# Table of formation energy and mean nearest-neighbour distance for crystals that contain carbon

This table holds calculated formation energy and mean nearest-neighbour distance for 14 crystals that contain carbon. The method is PBEsol+D3(BJ), the program GPAW 26.7.0.

```
crystal     structure  formation energy (eV/atom)  mean nearest-neighbour distance (Å)
GeC            P6_3mc                        0.34                                 1.97
Si3SnC2          P321                        0.25                                 1.90
LiInC    half-Heusler                        0.35                                 2.29
CO2             Fd-3m                       −0.40                                 1.37
SiC            P6_3mc                       −0.29                                 1.88
Si3Sn2C          P321                        0.19                                 2.06
Ga4C            P-43m                        0.50                                 2.04
GeSiC2          P-4m2                        0.03                                 1.91
GePbC2          P-4m2                        0.97                                 2.06
GeC       zinc blende                        0.34                                 1.97
SiC          wurtzite                       −0.29                                 1.88
LiAlC    half-Heusler                       −0.15                                 2.11
GeC         NiAs type                        1.20                                 2.17
GeSnC2          P-4m2                        0.57                                 2.04
```

LiInC has the largest mean nearest-neighbour distance, 2.29 Å, and CO2 the smallest, 1.37 Å. Crystals with a larger mean nearest-neighbour distance mostly have a higher formation energy as well. One exception is LiAlC. Its mean nearest-neighbour distance is larger than that of GeC (P6_3mc), 2.11 Å against 1.97 Å, but its formation energy is lower, −0.15 eV/atom against 0.34 eV/atom.